**A comparison of mean nearest-neighbour distance and elastic constant C44 in crystals that contain gallium**

This section looks at 10 crystals that contain gallium. For each of them, the mean nearest-neighbour distance and elastic constant C44 were calculated with PET-OMat-S, using UPET 0.3.1.

<table>
<tr><th>crystal</th><th>structure</th><th>mean nearest-neighbour distance (Å)</th><th>C44 (GPa)</th></tr>
<tr><td>GaAlSb2</td><td>P-4m2</td><td>2.6947</td><td>37.5</td></tr>
<tr><td>Ga3In3WO12</td><td>R3</td><td>1.9757</td><td>46.4</td></tr>
<tr><td>GaB5P6</td><td>P31m</td><td>2.0060</td><td>100.6</td></tr>
<tr><td>Y3Sc3GaN7</td><td>R3m</td><td>2.3057</td><td>87.3</td></tr>
<tr><td>Ga2CS</td><td>P3m1</td><td>2.0885</td><td>30.5</td></tr>
<tr><td>GaAlN2</td><td>P3m1</td><td>1.9204</td><td>100.9</td></tr>
<tr><td>Li3Ga</td><td>Fm-3m</td><td>2.7487</td><td>27.0</td></tr>
<tr><td>Ga2InSbAs2</td><td>I-4m2</td><td>2.5827</td><td>37.6</td></tr>
<tr><td>GaCuS2</td><td>P4/mmm</td><td>2.4937</td><td>42.7</td></tr>
<tr><td>AlGa5As6</td><td>P3m1</td><td>2.4889</td><td>34.8</td></tr>
</table>

In most cases, a crystal with a larger mean nearest-neighbour distance has a lower elastic constant C44. Ga2InSbAs2 departs from this tendency: its mean nearest-neighbour distance is larger than that of Ga2CS (2.5827 Å against 2.0885 Å), yet its elastic constant C44 is higher (37.6 GPa against 30.5 GPa). GaAlN2 has the highest elastic constant C44 in the table (100.9 GPa), while the lowest elastic constant C44 belongs to Li3Ga (27.0 GPa). Ga3In3WO12 and GaB5P6 are almost equal in mean nearest-neighbour distance, at 1.9757 Å and 2.0060 Å, yet they differ clearly in elastic constant C44, which is 46.4 GPa for Ga3In3WO12 and 100.6 GPa for GaB5P6.